**Table of minimum optical phonon frequency, maximum zone-centre phonon frequency without LO shift and effective electron mass for crystals that contain phosphorus**

Below are minimum optical phonon frequency, maximum zone-centre phonon frequency without LO shift and effective electron mass for 8 crystals that contain phosphorus. Every value is a calculated result. The calculations used r2SCAN and were run in the unnamed plane-wave code.

| crystal | structure | min. optical phonon at Γ (cm⁻¹) | max. phonon at Γ, no LO shift (cm⁻¹) | electron mass (mₑ) |
|---|---|---|---|---|
| Al3Ga2AsP4 | R3m | 59.3 | 473 | 0.342 |
| Cd2Sn2AsP3 | C2 | 54.7 | 337 | 0.052 |
| Ga3CuP2S2 | P-4m2 | 75.1 | 391 | 0.166 |
| Al3AsP2 | P-4m2 | 77.3 | 473 | 0.307 |
| Ga2InP3 | I-4m2 | 77.3 | 364 | 0.131 |
| Rb4CdAsP | R3m | 34.0 | 331 | 0.269 |
| AlIn4P5 | R3m | 41.6 | 439 | 0.105 |
| In3AsP2 | P-4m2 | 43.6 | 326 | 0.049 |

Sorting by effective electron mass gives a rough picture of the maximum zone-centre phonon frequency without LO shift. Crystals with a larger effective electron mass mostly also have a higher maximum zone-centre phonon frequency without LO shift. Rb4CdAsP and AlIn4P5 are an example of an exception. Although the effective electron mass of Rb4CdAsP is larger, at 0.269 mₑ against 0.105 mₑ, its maximum zone-centre phonon frequency without LO shift is lower, at 331 cm⁻¹ against 439 cm⁻¹. The mean maximum zone-centre phonon frequency without LO shift is 462 cm⁻¹ for the 3 crystals that contain aluminium and 350 cm⁻¹ for all others.